# The distance to the site's neighbours, density of states near the Fermi level and change in volume per atom of point defects in crystals that contain tantalum

This table brings together 11 point defects in crystals that contain tantalum and reports their distance to the site's neighbours, density of states near the Fermi level and change in volume per atom, which we compute with PBEsol in the unnamed plane-wave code.

| crystal | crystal structure | defect | mean distance to neighbours (Å) | DOS within 0.4 eV of the Fermi level (states/eV per atom) | change in volume (%) |
|---|---|---|---|---|---|
| TaN | WC type | 5.56% Hf, −2.4% biaxial strain in the (0001) plane | 2.22 | 0.13 | 0.1 |
| TaNbN2 | P-6 | H-doped, cell of 36 atoms | 2.12 | 0.19 | -0.3 |
| Ta2Nb2AsP3 | Cm | 12.5% Mo | 2.53 | 0.24 | -0.5 |
| Ta2W2Si7Ge | Cm | Al-doped, cell of 48 atoms | 2.67 | 0.25 | 0.1 |
| Ta4AlC3 | P6_3/mmc | 12.5% Hg | 3.01 | 0.26 | 0.5 |
| HfTaN2 | Amm2 | 16.7% Zr | 2.25 | 0.32 | 0.2 |
| TiTaNb2C4 | P4mm | V-doped, cell of 32 atoms | 2.16 | 0.34 | -1.2 |
| TaNbC2 | R-3m | V-doped, cell of 28 atoms | 2.18 | 0.35 | -1.1 |
| Ta4NbC4 | I4/m | B-doped, cell of 36 atoms | 2.23 | 0.36 | 0.5 |
| TiTaAl4 | Amm2 | Ga-doped, cell of 36 atoms | 2.80 | 0.43 | -0.1 |
| Ta2VC3 | Immm | Mo-doped, cell of 30 atoms | 2.19 | 0.43 | -0.4 |

The 3 crystals that contain nitrogen have a mean density of states near the Fermi level of 0.21 states/eV per atom, the others one of 0.33 states/eV per atom. The change in volume per atom and the density of states near the Fermi level show no clear relation in this table.